The following table collects calculated work function and mean nearest-neighbour distance for 9 films that contain gold. We obtain them with PBEsol in VASP.

```
crystal          crystal structure                     film  work function (eV)  mean nearest-neighbour distance (Å)
In4Au(110)                    Ccce                    8.5 Å                4.03                                 2.81
Zr2Au(101)                  I4/mmm                   12.6 Å                3.40                                 2.93
AuSn4(110)                    Ccce                    5.7 Å                4.31                                 2.77
Ga2AuBi3(11-20)             P6/mmm                    8.2 Å                3.99                                 2.87
CuAu(110)                   P4/mmm                    6.0 Å                4.99                                 2.64
Cu2Au2SnSb(001)                  –  13 Å, Sb at the surface                4.72                                 2.69
In4AuPt(110)                     –   9 Å, Pt at the surface                4.31                                 2.74
AgAu2Sn(100)                     –   7 Å, Au at the surface                4.72                                 2.89
AlAu2(001)                  I4/mmm                    8.8 Å                4.82                                 2.71
```

Of all entries, Zr2Au(101) has the largest mean nearest-neighbour distance, at 2.93 Å, and CuAu(110) the smallest mean nearest-neighbour distance, at 2.64 Å. As a rule, the mean nearest-neighbour distance is smaller where the work function is larger. Compare AgAu2Sn(100) with In4Au(110): the work function is 4.72 eV for AgAu2Sn(100) and 4.03 eV for In4Au(110), while the mean nearest-neighbour distance is 2.89 Å and 2.81 Å. So the crystal with the larger work function here has the larger mean nearest-neighbour distance.